Computed volume per atom, effective electron mass and band gap of crystals of space group C2

Here we have 11 crystals of space group C2. Their volume per atom, effective electron mass and band gap were computed with LDA, using CP2K.

```
crystal,volume per atom (Å³),electron mass (mₑ),band gap (eV)
Al3Ga2InSb4P2,25.93,0.07,0.31
SiGe2Sn3N8,12.31,0.21,1.31
Si3Ge3N8,10.13,0.54,3.42
CaMg5N4,12.76,0.17,1.14
Cd2As3P,23.32,0.22,0.38
BPS2O2,14.35,0.57,2.34
Al2Ag2Se3S,22.44,0.15,1.29
Si3Ge2SnN8,10.69,0.37,2.81
Sn2CO6,11.76,0.35,1.86
AlGa2SbAs2,24.04,0.04,0.56
GaAg2BSe2S2,19.30,0.14,1.10
```

As a rule, crystals with a larger volume per atom here have a smaller band gap, though not every pair follows it. Look at BPS2O2 and SiGe2Sn3N8 to see that the rule is not strict: BPS2O2 has a larger volume per atom (14.35 Å³ against 12.31 Å³), but a larger band gap (2.34 eV against 1.31 eV). Looking at the volume per atom, Al3Ga2InSb4P2 sits at the top with 25.93 Å³, while Si3Ge3N8 is at the bottom with 10.13 Å³.